# Calculated degree of spin polarisation near the Fermi level, Fermi velocity, mean nearest-neighbour distance and net spin moment per atom across crystals that contain aluminium

The table lists 16 crystals that contain aluminium. For each one it gives the degree of spin polarisation near the Fermi level, Fermi velocity, mean nearest-neighbour distance and net spin moment per atom. All values were calculated with PBE in VASP 6.6.1.

| crystal | structure | degree of spin polarisation (%) | mean Fermi velocity (×10⁵ m/s) | mean nearest-neighbour distance (Å) | net moment per atom (μB) |
|---|---|---|---|---|---|
| MnAlPt2 | Heusler | 17.8 | 6.49 | 2.683 | 1.1 |
| MnAlNiSn | F-43m | 57.3 | 3.05 | 2.733 | 0.9 |
| AlCo2Ni | P-6m2 | 63.7 | 1.92 | 2.478 | 0.8 |
| MnAlNiAg | P4mm | 27.6 | 3.82 | 2.569 | 0.8 |
| AlCo2Ni | I4/mmm | 69.7 | 2.23 | 2.511 | 0.7 |
| AlCo2Ni | Pmmm | 70.6 | 1.98 | 2.489 | 0.7 |
| MnZnAlCu | P4mm | 21.9 | 4.58 | 2.602 | 0.6 |
| AlCo2W | Heusler | 36.1 | 2.16 | 2.543 | 0.5 |
| AlCoCu2 | Cmmm | 45.0 | 3.23 | 2.533 | 0.4 |
| AlCoAg2 | Heusler | 68.0 | 2.75 | 2.701 | 0.3 |
| TiAl2Co | I4/mmm | 67.0 | 2.03 | 2.628 | 0.3 |
| AlCo | NiAs type | 37.4 | 3.47 | 2.488 | 0.3 |
| Al2CoCu | R3m | 46.8 | 3.19 | 2.499 | 0.2 |
| TiAlSb2 | P-4m2 | 91.7 | 1.59 | 2.719 | 0.2 |
| AlInCoCu | P4mm | 0.7 | 6.22 | 2.567 | 0.1 |
| Zr2MnAl | Heusler | 3.8 | 2.57 | 2.852 | 0.0 |

Crystals with a higher Fermi velocity mostly have a lower degree of spin polarisation near the Fermi level. The rule is not strict, though. AlCo and Zr2MnAl go against the trend. The Fermi velocity is 3.47 ×10⁵ m/s for AlCo and 2.57 ×10⁵ m/s for Zr2MnAl. But the degree of spin polarisation near the Fermi level is 37.4 % for AlCo and 3.8 % for Zr2MnAl, so it is higher for AlCo. The degree of spin polarisation near the Fermi level ranges from 0.7 % for AlInCoCu up to 91.7 % for TiAlSb2.